**Surface energy and mean nearest-neighbour distance of films with (10-10) faces**

Each row gives the calculated surface energy and mean nearest-neighbour distance of one of 8 films with (10-10) faces (PET-OMat-S, UPET 0.3.1).

| crystal | crystal structure | film | surface energy (J/m²) | mean nearest-neighbour distance (Å) |
|---|---|---|---|---|
| FeAuTe2(10-10) | P-3m1 | 14.3 Å | 0.26 | 2.69 |
| IrSn(10-10) | NiAs type | 13.8 Å | 1.08 | 2.69 |
| NiMoP2(10-10) | P6_3/mmc | 14.5 Å | 1.45 | 2.32 |
| FeGe(10-10) | P6/mmm | 5.7 Å | 1.48 | 2.42 |
| ScHfSi(10-10) | P6_3/mmc | 12.1 Å | 1.51 | 2.78 |
| GaN(10-10) | wurtzite | 11.2 Å | 1.59 | 1.91 |
| Ir(10-10) | hcp | 11.9 Å | 2.20 | 2.69 |
| Ru(10-10) | hcp | 7.0 Å | 2.82 | 2.62 |

The surface energy ranges from 0.26 J/m² for FeAuTe2(10-10) to 2.82 J/m² for Ru(10-10). No clear link between mean nearest-neighbour distance and surface energy appears in these values.